Calculated electron affinity and band gap of sheets that contain selenium

Using rVV10 as implemented in Quantum ESPRESSO 7.5, we computed the electron affinity and band gap of 8 sheets that contain selenium. The table below summarizes these values.

| crystal | form | electron affinity (eV) | band gap (eV) |
|---|---|---|---|
| GeSe | single layer | 3.556 | 1.2 |
| Ge2SeS | 4 layers | 3.774 | 1.2 |
| WSe2 | 2 layers | 3.843 | 1.3 |
| MoSe2 | 3 layers | 4.304 | 0.9 |
| PbAs2Te2Se2 | 2 layers | 4.669 | 0.4 |
| Sc2TeSe2 | 3 layers | 4.782 | 1.0 |
| PtGeSe2S2 | 2 layers | 4.998 | 0.9 |
| HfSe2 | single layer | 5.040 | 0.7 |

Crystals with a larger electron affinity tend to have a smaller band gap. Compare PtGeSe2S2 with PbAs2Te2Se2. The electron affinity is larger for PtGeSe2S2 (4.998 eV against 4.669 eV), but the band gap of PtGeSe2S2 is larger (0.9 eV against 0.4 eV). Of all the entries, WSe2 reaches the largest band gap, 1.3 eV, whereas PbAs2Te2Se2 shows the smallest, 0.4 eV.